For 9 crystals of three elements, the minimum direct gaps were calculated with r2SCANh, using VASP 6.6.1. The table collects the results. Before these calculations, all structures were relaxed with a different method, PBE. Unlike the other columns, the mean atomic mass comes from the chemical formula, not from the calculations.

```
crystal           minimum direct gap (eV)  mean atomic mass (u)
MgCdTe2 (P-4m2)                     2.401                    98
Sc3BiO6 (R3)                        4.104                    44
CdHg4Te5 (I-4m2)                    0.169                   155
Ga2PN (P-4m2)                       0.358                    46
Sc2PbS4 (Pnma)                      2.713                    61
BaTiO3 (R3m)                        4.189                    47
Li3VO4 (Pmn2_1)                     5.269                    17
LiCoO2 (R-3m)                       3.240                    24
CdHg4S5 (I-4m2)                     0.432                   108
```

Of all entries, Li3VO4 shows the largest minimum direct gap and CdHg4Te5 the smallest minimum direct gap. The minimum direct gap and the mean atomic mass tend to move in opposite directions: a larger minimum direct gap usually comes with a lower mean atomic mass. The tendency does not hold for MgCdTe2 and Ga2PN. The minimum direct gap of MgCdTe2 is larger (2.401 eV against 0.358 eV), but its mean atomic mass is higher (98 u against 46 u).